## Density of states near the Fermi level, degree of spin polarisation near the Fermi level and Fermi velocity for a set of crystals of three elements

We calculate the density of states near the Fermi level, degree of spin polarisation near the Fermi level and Fermi velocity of 7 crystals of three elements. We use BLYP and run the calculations in VASP 6.6.1. The table below shows the results. Before these calculations we relax all structures with PBEsol.

```
crystal           DOS within 0.2 eV of the Fermi level (states/eV per atom)  degree of spin polarisation (%)  mean Fermi velocity (×10⁵ m/s)
Mn2PdPt (Pmmm)                                                         0.58                               45                           4.556
NbZn2Fe (P4/mmm)                                                       0.56                               22                           4.023
Fe2TeSe (P-6m2)                                                        0.98                               16                           2.838
InCo2Cu (Cm)                                                           0.95                               53                           2.367
VPbO2 (R-3m)                                                           0.99                               92                           2.059
Co2CuPt (Cm)                                                           1.13                               68                           2.558
VSnO2 (R-3m)                                                           0.97                               90                           2.048
```

The degree of spin polarisation near the Fermi level of VPbO2 is 92 %. This is the highest value here. The lowest value belongs to Fe2TeSe, at 16 %. Crystals with a higher Fermi velocity mostly have a lower degree of spin polarisation near the Fermi level. An exception is Mn2PdPt against Fe2TeSe. Its Fermi velocity is higher (4.556 ×10⁵ m/s against 2.838 ×10⁵ m/s), yet its degree of spin polarisation near the Fermi level is higher (45 % against 16 %).